We start from a table of 9 crystals that contain mercury. The columns give the maximum zone-centre phonon frequency without LO shift, minimum optical phonon frequency, density of states near the Fermi level and mean nearest-neighbour distance, which were obtained from PBEsol calculations run in the unnamed code.

| crystal | structure | max. phonon at Γ, no LO shift (cm⁻¹) | min. optical phonon at Γ (cm⁻¹) | DOS within 0.2 eV of the Fermi level (states/eV per atom) | mean nearest-neighbour distance (Å) |
|---|---|---|---|---|---|
| CsHgMoS4 | F-43m | 454.76 | −98 | 0.595 | 2.585 |
| Cd3HgO4 | Pm-3m | 361.70 | 75 | 0.119 | 2.365 |
| AlCu5Hg2 | I4/mmm | 299.17 | −47 | 0.252 | 2.557 |
| HgO | R3m | 298.27 | 17 | 0.089 | 2.217 |
| Hg2TeS | R3m | 239.23 | 19 | 0.086 | 2.609 |
| MnNi2Hg | Heusler | 227.96 | 169 | 0.681 | 2.581 |
| HgSn2Te2Se | I4/mmm | 141.59 | −26 | 0.301 | 2.876 |
| Hg3As2 | Pn-3m | 139.28 | −42 | 0.465 | 2.779 |
| NaHg2 | P6/mmm | 132.99 | 31 | 0.318 | 2.994 |

Now compare maximum zone-centre phonon frequency without LO shift with mean nearest-neighbour distance. On the whole, the crystals with a higher maximum zone-centre phonon frequency without LO shift are the ones whose mean nearest-neighbour distance is smaller. A departure from this is found for CsHgMoS4 and HgO. Although the maximum zone-centre phonon frequency without LO shift of CsHgMoS4 is higher (454.76 cm⁻¹ versus 298.27 cm⁻¹), its mean nearest-neighbour distance is larger (2.585 Å versus 2.217 Å). The mean nearest-neighbour distance ranges from 2.217 Å for HgO up to 2.994 Å for NaHg2. Before going on, check the phonon frequencies for negative values. A negative value here means the frequency is imaginary, and that in turn means the structure is not stable in this form.